**Crystals that contain aluminium: mean nearest-neighbour distance, density of states near the Fermi level and density from calculations**

Each row is one of 11 crystals that contain aluminium, and the columns give the mean nearest-neighbour distance, density of states near the Fermi level and density. The numbers are calculated, using r2SCAN as implemented in GPAW.

| crystal | structure | mean nearest-neighbour distance (Å) | DOS within 0.2 eV of the Fermi level (states/eV per atom) | density (g/cm³) |
|---|---|---|---|---|
| Al3Ag | Cu3Au type | 2.86 | 0.322 | 4.7 |
| NbAl6W | Cmmm | 2.69 | 0.352 | 5.9 |
| Sc2AlP3 | P-6m2 | 2.63 | 0.158 | 3.2 |
| CaAl2Si2 | P-3m1 | 2.61 | 0.087 | 2.4 |
| Nb3AlPtW3 | R3 | 2.60 | 1.123 | 13.3 |
| Al2CuPt | P4mm | 2.59 | 0.306 | 9.0 |
| TiNbAl3IrRu4 | Amm2 | 2.57 | 0.338 | 9.6 |
| Al2CoCu | Heusler | 2.51 | 0.512 | 6.0 |
| Al6Cu2Rh | C2/m | 2.50 | 0.265 | 4.4 |
| Al3Ni2Cu3 | C2/m | 2.41 | 0.313 | 6.6 |
| Al3Sb2N | P3m1 | 2.29 | 0.153 | 4.2 |

If you scan the density column, the top value belongs to Nb3AlPtW3 with 13.3 g/cm³ and the bottom value to CaAl2Si2 with 2.4 g/cm³. As a rough pattern, crystals with a higher density of states near the Fermi level also tend to have a higher density, though not every pair follows it. Not every pair fits. For NbAl6W the density of states near the Fermi level is 0.352 states/eV per atom and for Al2CuPt it is 0.306 states/eV per atom, so NbAl6W is ahead there. Its density, however, is lower: 5.9 g/cm³ for NbAl6W, 9.0 g/cm³ for Al2CuPt.